For 19 crystals of space group Pmm2 that contain antimony, density of states near the Fermi level and formation energy were calculated with PBEsol, using VASP. The results are tabulated below.

```
crystal	DOS within 0.2 eV of the Fermi level (states/eV per atom)	formation energy (eV/atom)
Ni6Ag2BiSb	0.7	0.2119
In2Ni6BiSb	0.6	-0.0653
Ni3Cu3Sb2	0.5	-0.0657
In3Sb	0.4	0.0305
CuAuSb	0.4	0.0210
Ag3AuPb3Sb	0.4	0.0846
Ag3AuBi3Sb	0.4	0.0694
Al3Ag3AuSb	0.3	-0.0388
Ag3Au3Sb2	0.3	0.1055
InAg5SnSb	0.3	0.0326
GaBSbP	0.3	0.1112
AlGa3Sb2N2	0.3	-0.0669
ScTiSb2O6	0.3	-2.2170
GaAg6Sb	0.3	-0.0077
Ag6SiSb	0.2	0.0767
TiAlSb2O6	0.2	-2.1077
Cd3SbP	0.2	0.0697
In4SbAs2N	0.2	0.0481
Al2InBSb4	0.0	0.1188
```

The highest formation energy in the table belongs to Ni6Ag2BiSb (0.2119 eV/atom), the lowest to ScTiSb2O6 (-2.2170 eV/atom). Density of states near the Fermi level and formation energy show no clear relation in this table.